Overview of the calculated electron affinity and ionisation energy of films with (100) faces

Listed below are the electron affinity and ionisation energy of 8 films with (100) faces, as calculated with AM05 using SIESTA 5.4.2. Prior to these calculations, all structures had been relaxed with r2SCAN.

```
crystal          crystal structure             film  electron affinity (eV)  ionisation energy (eV)
Si3Sn(100)                    C2/m  9.9 Å, H-capped                     3.6                    4.56
Al4GaSb5(100)                 Imm2            8.7 Å                     3.8                    4.64
GeSnO4(100)                  I-4m2            5.8 Å                     5.0                    6.13
In2CuAsSe2(100)              I-4m2            4.2 Å                     4.1                    4.71
GaIn2Sb3(100)                 Imm2            4.5 Å                     3.5                    4.68
BaZn2P2(100)                I4/mmm            5.9 Å                     3.4                    3.54
YAl2N3(100)                 P2_1/m           16.7 Å                     2.3                    2.31
Sc3InN4(100)                I4/mmm            6.8 Å                     2.4                    3.69
```

The ionisation energies and electron affinities in the table are broadly correlated: crystals with a higher ionisation energy mostly show a larger electron affinity. An exception to this trend is GaIn2Sb3(100): its ionisation energy is higher than that of Si3Sn(100) (4.68 eV vs 4.56 eV), yet its electron affinity is smaller (3.5 eV vs 3.6 eV). The electron affinity ranges from 2.3 eV for YAl2N3(100) to 5.0 eV for GeSnO4(100).